So what we're looking at is volume per atom, density and band gap for 15 crystals of space group R3, all calculated with WC in GPAW.

| crystal | volume per atom (Å³) | density (g/cm³) | band gap (eV) |
|---|---|---|---|
| Li2NbVO6 | 10.06 | 4.189 | 2.6 |
| Si7Sn | 19.27 | 3.396 | 0.0 |
| Ca2ZrHfS6 | 23.07 | 3.903 | 1.5 |
| HfZn2GeO6 | 10.54 | 7.527 | 3.0 |
| Na2TaNbO6 | 11.92 | 5.793 | 2.7 |
| ScGa2InO6 | 11.01 | 5.960 | 2.7 |
| HfZn2SnO6 | 11.43 | 7.612 | 2.4 |
| YGa2InO6 | 11.63 | 6.269 | 2.3 |
| ScGaIn2O6 | 11.71 | 6.246 | 2.3 |
| ScAl2InO6 | 10.04 | 5.125 | 3.5 |
| ScIn3O6 | 12.43 | 6.486 | 2.2 |
| ScGa3O6 | 10.35 | 5.616 | 3.2 |
| Li2NbBiO6 | 11.08 | 6.169 | 1.6 |
| ScAlGaInO6 | 10.51 | 5.570 | 3.1 |
| ScAlGa2O6 | 10.03 | 5.090 | 3.6 |

For density, the two ends are HfZn2SnO6 at 7.612 g/cm³ and Si7Sn at 3.396 g/cm³. So here the volume per atom doesn't follow the density in any obvious way. The density in g/cm³ is 1.6605 times the mean atomic mass in u, divided by the volume per atom in Å³.